Table of density of states near the Fermi level and defect formation energy for point defects in crystals that contain magnesium

This table holds calculated density of states near the Fermi level and defect formation energy for 7 point defects in crystals that contain magnesium. The method was LDA, run in GPAW.

| crystal | crystal structure | defect | DOS within 0.4 eV of the Fermi level (states/eV per atom) | defect formation energy (eV) |
|---|---|---|---|---|
| MgCuO2 | I4_1/amd | Mg vacancy, cell of 31 atoms | 0.470 | 6.70 |
| MgAl2 | P-3m1 | Al vacancy, cell of 26 atoms | 0.384 | 0.88 |
| Mg17Al6Tl6 | C2 | Tl vacancy (next to 1 Al, 9 Mg and 2 Tl), cell of 28 atoms | 0.374 | 0.42 |
| Li4Mg3Cd | R-3m | Mg vacancy (8-fold site), cell of 31 atoms | 0.357 | 0.72 |
| Mg2Cu3Ag | R-3m | Mg vacancy, cell of 23 atoms | 0.348 | 1.70 |
| Mg2PtSi | P6_3/mmc | Pt-on-Si antisite, cell of 32 atoms | 0.208 | -0.01 |
| MgB2 | P6/mmm | O interstitial, cell of 25 atoms | 0.186 | -2.25 |

Crystals with a higher defect formation energy mostly have a higher density of states near the Fermi level as well. The Mg vacancy in Mg2Cu3Ag and the Tl vacancy in Mg17Al6Tl6 break the tendency. With 1.70 eV, the defect formation energy of the Mg vacancy in Mg2Cu3Ag is higher than the 0.42 eV of the Tl vacancy in Mg17Al6Tl6. Its density of states near the Fermi level, 0.348 states/eV per atom, is lower than the 0.374 states/eV per atom of the Tl vacancy in Mg17Al6Tl6. The Mg vacancy in MgCuO2 has the highest density of states near the Fermi level in the table, at 0.470 states/eV per atom. The O interstitial in MgB2 has the lowest, at 0.186 states/eV per atom. The defects are neutral. Their energies are for atoms exchanged with the pure elements.